### Hydrogen interstitials: maximum shift of a host atom and defect formation energy

The 10 hydrogen interstitials in the table below were treated with PET-OMat-S+D3(BJ) in UPET 0.3.1, and their calculated maximum shift of a host atom and defect formation energy are listed.

| crystal | crystal structure | defect | max. shift of a host atom (Å) | defect formation energy (eV) |
|---|---|---|---|---|
| Ge3N4 | I-43d | H interstitial, cell of 29 atoms | 0.1 | 0.13 |
| GaIn4As3P2 | R3m | H interstitial, cell of 31 atoms | 0.5 | 0.94 |
| Mg2ZnO3 | P-3m1 | H interstitial, +3% biaxial strain in the (0001) plane, cell of 25 atoms | 0.3 | 2.68 |
| GaInO3 | R-3 | H interstitial, cell of 41 atoms | 0.4 | 0.53 |
| ZnSe | zinc blende | H interstitial, cell of 33 atoms | 0.6 | 1.77 |
| V3Ga3N8 | Pm | H interstitial, cell of 29 atoms | 0.5 | −1.08 |
| Mo2TeSe3 | P3m1 | H interstitial, cell of 25 atoms | 0.0 | 0.43 |
| WMoSe4 | P-6m2 | H interstitial, cell of 25 atoms | 0.0 | 0.39 |
| SiGe3Sn2N8 | R3m | H interstitial, cell of 29 atoms | 0.4 | 0.32 |
| ScAlInN3 | P3m1 | H interstitial, cell of 25 atoms | 0.1 | 1.48 |

We find no evident correlation between the defect formation energy and the maximum shift of a host atom across these crystals. Crystals that contain gallium, of which there are 3, show a mean maximum shift of a host atom of 0.5 Å, against 0.2 Å for the rest of the table. Defect energies refer to neutral defects and to atoms exchanged with the pure elements.